The gap between filled and empty levels, maximum shift of a host atom and maximum atomic spin moment of point defects in crystals that contain chlorine

The gap between filled and empty levels, maximum shift of a host atom and maximum atomic spin moment of 8 point defects in crystals that contain chlorine were calculated with PBEsol by means of Quantum ESPRESSO 7.5. The values are reported in the table below.

| crystal | crystal structure | defect | gap between filled and empty levels (eV) | max. shift of a host atom (Å) | max. spin moment of an atom (μB) |
|---|---|---|---|---|---|
| SrCl2 | fluorite | H interstitial, cell of 25 atoms | 2.920 | 0.01 | 0.8 |
| Na3ClO | Pm-3m | Na vacancy, cell of 34 atoms | 0.000 | 0.43 | 0.3 |
| Na6S2ClO8F | Fm-3m | Cl-on-S antisite, cell of 36 atoms | 0.515 | 0.13 | 0.2 |
| Ba2CuClO2 | R-3m | Cu vacancy, cell of 23 atoms | 0.000 | 0.30 | 0.2 |
| K4NaCl5 | C2/m | K vacancy (site 2 of 2), cell of 29 atoms | 0.000 | 0.19 | 0.1 |
| CsCl | CsCl type | Cs interstitial, cell of 33 atoms | 0.076 | 0.92 | 0.1 |
| BaCl2 | Pnma | Cl vacancy (12-fold site), cell of 23 atoms | 0.526 | 0.12 | 0.0 |
| K2BrCl | P4/mmm | Br vacancy, cell of 31 atoms | 0.194 | 0.04 | 0.0 |

Crystals with a larger gap between filled and empty levels tend to have a smaller maximum shift of a host atom. An exception is provided by the Cs interstitial in CsCl and the Cu vacancy in Ba2CuClO2. The gap between filled and empty levels is larger for the Cs interstitial in CsCl, at 0.076 eV compared with 0.000 eV, yet the maximum shift of a host atom of the Cs interstitial in CsCl is larger, at 0.92 Å compared with 0.30 Å. The largest maximum shift of a host atom in the table is found for the Cs interstitial in CsCl (0.92 Å), and the smallest maximum shift of a host atom for the H interstitial in SrCl2 (0.01 Å).